The band gaps in this table belong to 8 crystals of space group P31c and result from calculations with r2SCAN in GPAW 26.7.0. The column with the mean atomic mass follows from the formula and does not depend on the calculations.

| crystal | band gap (eV) | mean atomic mass (u) |
|---|---|---|
| Si3N4 | 5.4 | 20.0 |
| KAlSiO4 | 5.3 | 22.6 |
| Si3Ge3N8 | 4.2 | 29.6 |
| KAlSnO4 | 3.4 | 35.5 |
| Ge3N4 | 2.8 | 39.1 |
| Zr3Si3N8 | 2.4 | 33.6 |
| Zn3SiGe2C3S3 | 1.8 | 41.8 |
| Sn3N4 | 0.7 | 58.9 |

You can see a tendency for the band gap to be smaller where the mean atomic mass is higher. KAlSnO4 does not fit this tendency: its mean atomic mass is higher than that of Zr3Si3N8 (35.5 u against 33.6 u), yet its band gap is larger, 3.4 eV against 2.4 eV. Take the series Si3N4 5.4 eV, Ge3N4 2.8 eV, Sn3N4 0.7 eV: one element moves down its group, and the band gap goes down at every step. The 5 crystals that contain silicon have a mean band gap of 3.8 eV. The others average 2.3 eV. Of all entries, Si3N4 shows the largest band gap (5.4 eV) and Sn3N4 the smallest (0.7 eV). The results do not show whether all of these crystals can be made. Some are known only from calculations.